### Outward shift of the neighbours, maximum shift of a host atom and defect formation energy calculated for selenium vacancies

Calculated values of the outward shift of the neighbours, maximum shift of a host atom and defect formation energy are reported for 13 selenium vacancies. All calculations were performed with GPAW at the r2SCAN+D3(BJ) level.

| crystal | crystal structure | defect | mean outward shift of neighbours (Å) | max. shift of a host atom (Å) | defect formation energy (eV) |
|---|---|---|---|---|---|
| In4Se3S | P3m1 | Se vacancy (site 3 of 3), cell of 31 atoms | -0.25 | 0.3 | 2.6 |
| Ga4Se3S | P3m1 | Se vacancy (site 1 of 3), cell of 31 atoms | -0.18 | 0.2 | 3.2 |
| Bi3SbTe4Se2 | R3m | Se vacancy (site 1 of 2), cell of 29 atoms | -0.13 | 0.2 | 1.8 |
| Ga2TeSe | P6_3mc | Se vacancy, cell of 31 atoms | -0.09 | 0.5 | 3.5 |
| TaWSe2S2 | P-6m2 | Se vacancy, cell of 23 atoms | -0.08 | 0.1 | 3.4 |
| W2SeS3 | P-3m1 | Se vacancy, cell of 35 atoms | -0.07 | 0.1 | 2.8 |
| W2Se3S | C2/m | Se vacancy (site 3 of 3), cell of 23 atoms | -0.07 | 0.1 | 3.1 |
| SiSe2 | Ibam | Se vacancy, cell of 35 atoms | -0.05 | 0.3 | 1.6 |
| WMoSe2S2 | P3m1 | Se vacancy (site 3 of 4), cell of 35 atoms | -0.03 | 0.0 | 2.9 |
| NbMo3Se8 | Pmm2 | Se vacancy (site 3 of 4), cell of 23 atoms | -0.03 | 0.0 | 3.4 |
| NbMoSe4 | P-6m2 | Se vacancy (next to 3 Mo), cell of 23 atoms | -0.02 | 0.1 | 3.5 |
| HfSnSe4 | P-3m1 | Se vacancy (next to 3 Sn), cell of 23 atoms | 0.03 | 0.6 | 1.7 |
| HfSeS | Cm | Se vacancy (site 3 of 3), cell of 26 atoms | 0.31 | 0.3 | 4.0 |

For the crystals considered here, outward shift of the neighbours and defect formation energy vary largely independently of each other. The outward shifts of the neighbours range from -0.25 Å for the Se vacancy in In4Se3S to 0.31 Å for the Se vacancy in HfSeS. All defects are neutral. Their energies are given with respect to exchange of atoms with the pure elements.